### Calculated maximum zone-centre phonon frequency without LO shift, lattice parameter a and minimum optical phonon frequency of crystals of space group P-43m that contain germanium

For 6 crystals of space group P-43m that contain germanium, the maximum zone-centre phonon frequency without LO shift, lattice parameter a and minimum optical phonon frequency were calculated with r2SCAN using GPAW, and the results are collected in the following table.

| crystal | max. phonon at Γ, no LO shift (cm⁻¹) | a (Å) | min. optical phonon at Γ (cm⁻¹) |
|---|---|---|---|
| SiGe7 | 388.13 | 5.65 | 83 |
| Si3Ge5 | 410.71 | 5.59 | 95 |
| Si3Ge4Sn | 396.54 | 5.69 | 79 |
| Si5Ge3 | 473.24 | 5.53 | 108 |
| Ge7C | 507.43 | 5.41 | 93 |
| Ge5C3 | 627.16 | 4.87 | 148 |

Of the crystals listed, Si3Ge4Sn has the largest lattice parameter a (5.69 Å), while the smallest lattice parameter a belongs to Ge5C3 (4.87 Å). In these crystals, a higher maximum zone-centre phonon frequency without LO shift generally goes along with a smaller lattice parameter a. Comparing Si3Ge4Sn with SiGe7 shows a departure from the tendency: Si3Ge4Sn has the higher maximum zone-centre phonon frequency without LO shift (396.54 cm⁻¹ versus 388.13 cm⁻¹) but the larger lattice parameter a (5.69 Å versus 5.65 Å).